**Films with (100) faces: minimum direct gap, electron affinity and ionisation energy**

Using GPAW 26.7.0 with HSE06@PBE, we computed the minimum direct gap, electron affinity and ionisation energy of 12 films with (100) faces. The results are listed in the table. The crystal structures used here had been relaxed beforehand with PBEsol.

\begin{tabular}{lrrrrr}
\hline
crystal & crystal structure & film & minimum direct gap (eV) & electron affinity (eV) & ionisation energy (eV) \\
\hline
IrSbTe(100) & Pca2\_1 & 16.0 Å & 0.82 & 4.452 & 5.2 \\
LaBiSe2O(100) & P4/nmm & 8.2 Å & 1.52 & 4.034 & 5.6 \\
Ba2ZrS4(100) & I4/mmm & 7.4 Å & 2.17 & 2.892 & 4.9 \\
Si5Ge(100) & I-4m2 & 5.8 Å, H-capped & 2.19 & 3.003 & 5.2 \\
SiGeO4(100) & C2/m & 13.1 Å & 2.28 & 5.687 & 7.8 \\
Ga2InN3(100) & Cmc2\_1 & 14.9 Å & 2.29 & 4.580 & 6.9 \\
Si3Ge(100) & Pmn2\_1 & 3.9 Å, H-capped & 2.83 & 2.608 & 5.4 \\
BaPbH2Cl2(100) & – & 9 Å, Pb at the surface & 3.05 & 2.517 & 5.4 \\
SnSiO4(100) & P-42\_1m & 6.7 Å & 3.65 & 5.395 & 9.0 \\
GeO2(100) & P4\_2/mnm & 6.6 Å & 4.09 & 5.884 & 9.8 \\
GaNO4(100) & I-4 & 6.8 Å & 4.50 & 4.042 & 8.5 \\
ZrO2(100) & P4\_2/nmc & 7.2 Å & 5.43 & 1.681 & 7.1 \\
\hline
\end{tabular}

When the crystals were compared, those with a larger minimum direct gap mostly also had a higher ionisation energy. An exception to this was BaPbH2Cl2(100): its minimum direct gap (3.05 eV) was larger than that of SiGeO4(100) (2.28 eV), but its ionisation energy (5.4 eV) was lower than that of SiGeO4(100) (7.8 eV). A second departure from the tendency appeared for ZrO2(100) against SnSiO4(100). The larger minimum direct gap belonged to ZrO2(100) (5.43 eV, compared with 3.65 eV for SnSiO4(100)), but the ionisation energy we calculated for ZrO2(100) (7.1 eV) is lower than that for SnSiO4(100) (9.0 eV). At the top end, the minimum direct gap of ZrO2(100) was 5.43 eV. At the bottom end was IrSbTe(100), with a minimum direct gap of 0.82 eV. The mean minimum direct gap was 3.58 eV for the 6 crystals that contain oxygen and 2.23 eV for the remaining ones.